The table lists maximum shift of a host atom and density of states near the Fermi level for 9 selenium vacancies, calculated at the r2SCAN+D3(BJ) level with VASP 6.6.1.

```
crystal     crystal structure                                                defect  max. shift of a host atom (Å)  DOS within 0.4 eV of the Fermi level (states/eV per atom)
ZrPtTeSe3                P3m1            Se vacancy (site 2 of 3), cell of 23 atoms                          0.152                                                       0.25
NbW3Se8                  Pmm2            Se vacancy (site 2 of 4), cell of 23 atoms                          0.261                                                       0.18
Zr2HfTaSe8               P2/m  Se vacancy (next to 2 Hf and 1 Zr), cell of 23 atoms                          0.063                                                       0.46
HfTiTe2Se2               P3m1           Se vacancy (next to 3 Hf), cell of 23 atoms                          0.034                                                       0.39
Nb2WMoSe8                Pmm2  Se vacancy (next to 2 Mo and 1 Nb), cell of 23 atoms                          0.203                                                       0.40
NbSe2                P6_3/mmc                          Se vacancy, cell of 23 atoms                          0.473                                                       0.51
NbBSe                    R-3m                          Se vacancy, cell of 23 atoms                          0.049                                                       0.24
TaMoSe2S2                 R3m           Se vacancy (next to 3 Ta), cell of 23 atoms                          0.407                                                       0.19
HfSnTe2Se2                 Pm  Se vacancy (next to 1 Hf and 2 Sn), cell of 23 atoms                          0.820                                                       0.27
```

In this set, densities of states near the Fermi level and maximum shifts of a host atom vary without any clear connection.